# Maximum atomic spin moment and band gap on the k-point mesh of crystals that contain boron

We calculated the maximum atomic spin moment and band gap on the k-point mesh of 8 crystals that contain boron with r2SCAN in VASP 6.6.1, and the results are listed below. The atomic positions and cell shapes were relaxed in advance, using PBE+U. Zero stands for any gap under 0.1 eV. Unlike the other columns, the mean atomic mass needs no calculation: it comes straight from the formula.

| crystal | max. spin moment of an atom (μB) | gap on the k-point mesh (eV) | mean atomic mass (u) |
|---|---|---|---|
| Mn2BO3F (Pnma) | 4.59 | 2.1 | 27 |
| CrCdB3O7 (Cmme) | 2.90 | 2.5 | 26 |
| Ba3Mn3B2O12 (P-62m) | 2.93 | 0.4 | 40 |
| BaCo2B2O6 (I4/mcm) | 2.68 | 1.3 | 34 |
| MnBPO5 (P3_121) | 4.62 | 4.2 | 22 |
| Li3MnB2O6 (P2_1/c) | 3.77 | 1.2 | 16 |
| GaNiBO4 (Pnma) | 1.69 | 2.9 | 29 |
| MnB2O4F (P3_2) | 3.79 | 1.2 | 20 |

We looked for a connection between the mean atomic mass and the band gap on the k-point mesh in these data, but there is no clear one. The band gap on the k-point mesh ranges from 0.4 eV for Ba3Mn3B2O12 up to 4.2 eV for MnBPO5.